Results for crystals of space group P-6m2 that contain sulfur: degree of spin polarisation near the Fermi level, density of states near the Fermi level and net spin moment per atom

The table below lists the degree of spin polarisation near the Fermi level, density of states near the Fermi level and net spin moment per atom of 9 crystals of space group P-6m2 that contain sulfur, which we calculate with LDA in GPAW 26.7.0. Before these calculations, the crystal structures are relaxed with PBE+D3(BJ). Unlike the other values, the mean atomic mass follows from the formula and requires no calculation.

```json
[
  {"crystal": "TaFeS4", "degree of spin polarisation (%)": 14, "DOS within 0.2 eV of the Fermi level (states/eV per atom)": 0.69, "net moment per atom (μB)": 0.21, "mean atomic mass (u)": 60.84},
  {"crystal": "NbFeS4", "degree of spin polarisation (%)": 12, "DOS within 0.2 eV of the Fermi level (states/eV per atom)": 0.72, "net moment per atom (μB)": 0.20, "mean atomic mass (u)": 46.17},
  {"crystal": "TaMnS4", "degree of spin polarisation (%)": 27, "DOS within 0.2 eV of the Fermi level (states/eV per atom)": 0.69, "net moment per atom (μB)": 0.17, "mean atomic mass (u)": 60.69},
  {"crystal": "NbMnS4", "degree of spin polarisation (%)": 26, "DOS within 0.2 eV of the Fermi level (states/eV per atom)": 0.71, "net moment per atom (μB)": 0.16, "mean atomic mass (u)": 46.01},
  {"crystal": "TaVS4", "degree of spin polarisation (%)": 15, "DOS within 0.2 eV of the Fermi level (states/eV per atom)": 0.76, "net moment per atom (μB)": 0.11, "mean atomic mass (u)": 60.02},
  {"crystal": "VWSe2S2", "degree of spin polarisation (%)": 4, "DOS within 0.2 eV of the Fermi level (states/eV per atom)": 0.42, "net moment per atom (μB)": 0.10, "mean atomic mass (u)": 76.14},
  {"crystal": "VBiS4", "degree of spin polarisation (%)": 21, "DOS within 0.2 eV of the Fermi level (states/eV per atom)": 0.84, "net moment per atom (μB)": 0.08, "mean atomic mass (u)": 64.69},
  {"crystal": "ZrReTe2S2", "degree of spin polarisation (%)": 6, "DOS within 0.2 eV of the Fermi level (states/eV per atom)": 0.85, "net moment per atom (μB)": 0.04, "mean atomic mass (u)": 99.46},
  {"crystal": "TiReTe2S2", "degree of spin polarisation (%)": 3, "DOS within 0.2 eV of the Fermi level (states/eV per atom)": 0.85, "net moment per atom (μB)": 0.02, "mean atomic mass (u)": 92.23}
]
```

TaFeS4 has the largest net spin moment per atom in the table, 0.21 μB, and TiReTe2S2 has the smallest, 0.02 μB. Where the mean atomic mass is higher, the net spin moment per atom is mostly smaller. TaFeS4 and NbMnS4 go against this tendency: TaFeS4 has the higher mean atomic mass (60.84 u against 46.01 u), yet its net spin moment per atom is larger (0.21 μB against 0.16 μB).